### Calculated volume per atom, effective electron mass and effective hole mass for crystals that contain aluminium

What follows is a table of volume per atom, effective electron mass and effective hole mass for 8 crystals that contain aluminium, all of it calculated with PBEsol in the unnamed code.

```
crystal             volume per atom (Å³)  electron mass (mₑ)  hole mass (mₑ)
YAl3In2N6 (P3m1)                    10.7               0.439            0.64
ScAl6InN8 (Cm)                      11.5               0.320            2.24
BaTaAlPbO6 (F-43m)                  12.2               0.419            0.84
Y2AlGa2N5 (I-4m2)                   13.6               0.216            2.68
AlB3As2P2 (Fmm2)                    14.6               0.339            0.25
AlAuS2 (I-42d)                      20.4               0.143            0.43
Al3Ga4InAs8 (Pm)                    23.4               0.054            0.12
Al3In2As4P (Imm2)                   24.2               0.076            0.35
```

The effective electron mass and the volume per atom largely move against each other: the larger the one, the smaller the other, as a rule. The rule does not hold for BaTaAlPbO6 compared with ScAl6InN8. Its effective electron mass is larger (0.419 mₑ versus 0.320 mₑ), but its volume per atom is larger (12.2 Å³ versus 11.5 Å³).